**Electron affinity, ionisation energy and band gap of films with (001) faces that contain oxygen**

This table covers 14 films with (001) faces that contain oxygen. For each crystal it gives the electron affinity, ionisation energy and band gap. The values come from calculations with r2SCAN in VASP. Before these calculations, all structures were relaxed with PBEsol.

| crystal | crystal structure | film | electron affinity (eV) | ionisation energy (eV) | band gap (eV) |
|---|---|---|---|---|---|
| SnO2(001) | – | 8 Å, Sn at the surface | 5.725 | 6.72 | 1.0 |
| SiGeO4(001) | P-42_1m | 16.7 Å | 5.213 | 6.71 | 1.5 |
| NiWO4(001) | P2/c | 9.8 Å | 5.372 | 6.89 | 1.5 |
| TiMoN2O2(001) | C2/m | 6.3 Å | 4.875 | 6.54 | 1.7 |
| In2O3(001) | C2/c | 10.6 Å | 4.717 | 6.54 | 1.8 |
| Ca3Mo3S4O8(001) | – | 8 Å, S at the surface | 4.879 | 6.78 | 1.9 |
| AlNO4(001) | P2_1 | 7.9 Å | 6.489 | 8.59 | 2.1 |
| MnWO4(001) | P2/c | 5.0 Å | 3.709 | 6.22 | 2.5 |
| ZrTiO4(001) | P2/c | 12.7 Å | 3.699 | 6.34 | 2.6 |
| TeO2(001) | P4_12_12 | 9.3 Å | 2.765 | 5.44 | 2.7 |
| SrO(001) | rock salt | 15.4 Å | 0.748 | 3.73 | 3.0 |
| MgWO4(001) | P2/c | 9.9 Å | 3.936 | 7.51 | 3.6 |
| HfO2(001) | I4_1/amd | 5.2 Å | 1.727 | 6.13 | 4.4 |
| Li2CO3(001) | C2/c | 11.2 Å | 0.692 | 6.47 | 5.8 |

The band gap and the electron affinity tend to move in opposite directions. There may be exceptions. Not every pair follows the trend. For AlNO4(001), the band gap is 2.1 eV and the electron affinity is 6.489 eV. For SiGeO4(001), they are 1.5 eV and 5.213 eV. So AlNO4(001) has the larger band gap but the larger electron affinity. MgWO4(001) and ZrTiO4(001) are another exception. MgWO4(001) has the larger band gap, with 3.6 eV against 2.6 eV. Yet its electron affinity of 3.936 eV is larger than that of ZrTiO4(001), which is 3.699 eV.